### A table of c-axis Drude plasma energy, basal-plane product of resistivity and mean free path and Young's modulus for crystals that contain rhodium

We calculated the c-axis Drude plasma energy, basal-plane product of resistivity and mean free path and Young's modulus of 10 crystals that contain rhodium with PBE in VASP 6.6.1, and the results are listed below.

```
crystal   structure  c-axis Drude plasma energy (eV)  basal-plane product of resistivity and mean free path (×10⁻¹⁶ Ω m²)  Young's modulus (GPa)
Al3RhIr2     P4/mmm                              4.3                                                                 20.7                  277.4
Al3CoRh2      P-3m1                              4.4                                                                 17.1                  257.1
Al2RhIr      P4/mmm                              4.5                                                                 16.5                  250.1
Al3Rh2Ir      P-3m1                              4.6                                                                 16.7                  255.8
Al3Rh2Ru      P-3m1                              4.7                                                                 14.5                  294.7
AlRh      CsCl type                              4.8                                                                 17.1                  237.7
Al2NiRh      P4/mmm                              5.1                                                                 11.8                  203.8
Al3Ni2Rh     P4/mmm                              5.7                                                                 10.3                  208.2
Al3Ni2Rh      P-3m1                              6.3                                                                  8.5                  137.2
Al2CuRh      P4/mmm                              6.9                                                                 15.1                  171.2
```

Of all the crystals in the table, Al3Rh2Ru has the highest Young's modulus at 294.7 GPa, while Al3Ni2Rh (P-3m1) has the lowest Young's modulus at 137.2 GPa. If you sort the crystals by Young's modulus, the c-axis Drude plasma energy generally falls as you go, if not at every single step. Not all crystals follow this pattern. The Young's modulus is higher for Al3Rh2Ru (294.7 GPa) than for Al3CoRh2 (257.1 GPa), whereas the c-axis Drude plasma energy of Al3Rh2Ru (4.7 eV) is higher than that of Al3CoRh2 (4.4 eV). The mean Young's modulus is 183.1 GPa among the 3 crystals that contain nickel, compared with 249.1 GPa among the rest.